Maximum shift of a host atom and defect formation energy of copper interstitials in crystals that contain selenium

I calculated maximum shift of a host atom and defect formation energy for 10 copper interstitials in crystals that contain selenium with PET-OMat-S, using UPET 0.3.1. The results are collected in the table below.

<table>
<tr><th>crystal</th><th>crystal structure</th><th>defect</th><th>max. shift of a host atom (Å)</th><th>defect formation energy (eV)</th></tr>
<tr><td>In5AgSe4S4</td><td>P-42m</td><td>Cu interstitial, cell of 29 atoms</td><td>3.965</td><td>-0.1</td></tr>
<tr><td>NaInSe2</td><td>R-3m</td><td>Cu interstitial, cell of 29 atoms</td><td>0.751</td><td>0.8</td></tr>
<tr><td>Cd2SeS</td><td>P3m1</td><td>Cu interstitial, cell of 37 atoms</td><td>0.372</td><td>1.3</td></tr>
<tr><td>Pb3SeS2</td><td>I4/mmm</td><td>Cu interstitial, cell of 31 atoms</td><td>0.353</td><td>1.0</td></tr>
<tr><td>Pb5Te2Se3</td><td>R-3m</td><td>Cu interstitial, cell of 31 atoms</td><td>0.233</td><td>0.7</td></tr>
<tr><td>Sn2PbSe2S</td><td>P-3m1</td><td>Cu interstitial, cell of 25 atoms</td><td>0.205</td><td>1.0</td></tr>
<tr><td>InCuSe2</td><td>P-4m2</td><td>Cu interstitial, cell of 33 atoms</td><td>0.181</td><td>1.3</td></tr>
<tr><td>Pb3TeSeS</td><td>P3m1</td><td>Cu interstitial, cell of 25 atoms</td><td>0.180</td><td>0.8</td></tr>
<tr><td>MgSe</td><td>wurtzite</td><td>Cu interstitial, cell of 37 atoms</td><td>0.146</td><td>2.0</td></tr>
<tr><td>Zn2SeS</td><td>P3m1</td><td>Cu interstitial, +1% biaxial strain in the (0001) plane, cell of 37 atoms</td><td>0.136</td><td>1.8</td></tr>
</table>

The highest defect formation energy in the table belongs to the Cu interstitial in MgSe (2.0 eV), the lowest to the Cu interstitial in In5AgSe4S4 (-0.1 eV). As a rule, the maximum shift of a host atom is smaller where the defect formation energy is higher, though not in every case.

This does not hold for the Cu interstitial in Cd2SeS and the Cu interstitial in Pb3TeSeS. Although the Cu interstitial in Cd2SeS has the higher defect formation energy (1.3 eV against 0.8 eV), its maximum shift of a host atom of 0.372 Å is larger than that of the Cu interstitial in Pb3TeSeS, 0.180 Å. Among the entries, 3 crystals contain indium. Their mean defect formation energy comes to 0.7 eV, while the remaining crystals give 1.2 eV.

The pure elements serve as the source and sink of exchanged atoms, and the defects are neutral.